For 9 crystals that contain tungsten, the minimum direct gaps were calculated with optB88-vdW using CP2K, and the results are collected in the following table. The atomic positions and cell shapes were optimized in advance with another method, PBE+D3(BJ). While the other quantities were calculated, the mean atomic mass is obtained simply from the formula.

```
crystal     structure  minimum direct gap (eV)  mean atomic mass (u)
W3MoS8           Pmm2                    1.449                  75.3
WMoTe2Se2        P3m1                    1.190                 115.5
W2TeS3           P3m1                    0.954                  98.6
WMoSe4          P-6m2                    1.344                  99.3
WMoTeS3          P3m1                    1.320                  83.9
W3MoSe8          Imm2                    1.187                 106.6
W3MoTe4Se4       Pmm2                    0.862                 122.8
W2TeSe3        Pmc2_1                    1.013                 122.0
W2TeSe3          Pmm2                    0.886                 122.0
```

A higher mean atomic mass usually goes together with a smaller minimum direct gap in this table. The comparison of WMoTe2Se2 with W2TeS3 runs against this pattern. Although WMoTe2Se2 has a higher mean atomic mass (115.5 u versus 98.6 u), its minimum direct gap of 1.190 eV is larger than that of W2TeS3 (0.954 eV).